Below are elastic constant C12, maximum zone-centre phonon frequency without LO shift and elastic constant C33 for 12 crystals of space group R3m. These are calculated values, obtained with PET-OMAD-S in UPET 0.3.1.

```json
[
  {"crystal": "TaMoCN", "C12 (GPa)": 229.39, "max. phonon at Γ, no LO shift (cm⁻¹)": 717.8, "C33 (GPa)": 422.6},
  {"crystal": "NbWSiC", "C12 (GPa)": 146.60, "max. phonon at Γ, no LO shift (cm⁻¹)": 652.0, "C33 (GPa)": 332.1},
  {"crystal": "TiWSiC", "C12 (GPa)": 134.12, "max. phonon at Γ, no LO shift (cm⁻¹)": 705.9, "C33 (GPa)": 338.3},
  {"crystal": "ScVNO", "C12 (GPa)": 129.33, "max. phonon at Γ, no LO shift (cm⁻¹)": 648.9, "C33 (GPa)": 351.2},
  {"crystal": "GaInSb2N4", "C12 (GPa)": 126.12, "max. phonon at Γ, no LO shift (cm⁻¹)": 599.5, "C33 (GPa)": 81.9},
  {"crystal": "Sc4In3N7", "C12 (GPa)": 111.03, "max. phonon at Γ, no LO shift (cm⁻¹)": 631.5, "C33 (GPa)": 350.9},
  {"crystal": "Al2CuAg", "C12 (GPa)": 82.21, "max. phonon at Γ, no LO shift (cm⁻¹)": 315.3, "C33 (GPa)": 191.6},
  {"crystal": "Al5B2As7", "C12 (GPa)": 48.40, "max. phonon at Γ, no LO shift (cm⁻¹)": 618.1, "C33 (GPa)": 170.3},
  {"crystal": "Zn4TeSeS2", "C12 (GPa)": 43.46, "max. phonon at Γ, no LO shift (cm⁻¹)": 331.4, "C33 (GPa)": 120.9},
  {"crystal": "Si4Ge5Sn", "C12 (GPa)": 43.41, "max. phonon at Γ, no LO shift (cm⁻¹)": 391.6, "C33 (GPa)": 136.2},
  {"crystal": "BeHg4Te4Se", "C12 (GPa)": 33.16, "max. phonon at Γ, no LO shift (cm⁻¹)": 460.8, "C33 (GPa)": 82.6},
  {"crystal": "GaSbAsP", "C12 (GPa)": 29.63, "max. phonon at Γ, no LO shift (cm⁻¹)": 341.5, "C33 (GPa)": 46.2}
]
```

TaMoCN has the highest maximum zone-centre phonon frequency without LO shift in the table, at 717.8 cm⁻¹. Al2CuAg has the lowest, at 315.3 cm⁻¹. The elastic constant C12 and the maximum zone-centre phonon frequency without LO shift tend to increase together in this table. An exception: Al2CuAg has a higher elastic constant C12 than BeHg4Te4Se (82.21 GPa against 33.16 GPa), yet its maximum zone-centre phonon frequency without LO shift of 315.3 cm⁻¹ is lower than the 460.8 cm⁻¹ of BeHg4Te4Se. Mean maximum zone-centre phonon frequency without LO shift: 691.9 cm⁻¹ for the 3 crystals that contain carbon, 482.1 cm⁻¹ for the rest. Whether every crystal here can be made is not shown by these calculations. Some are known only on paper.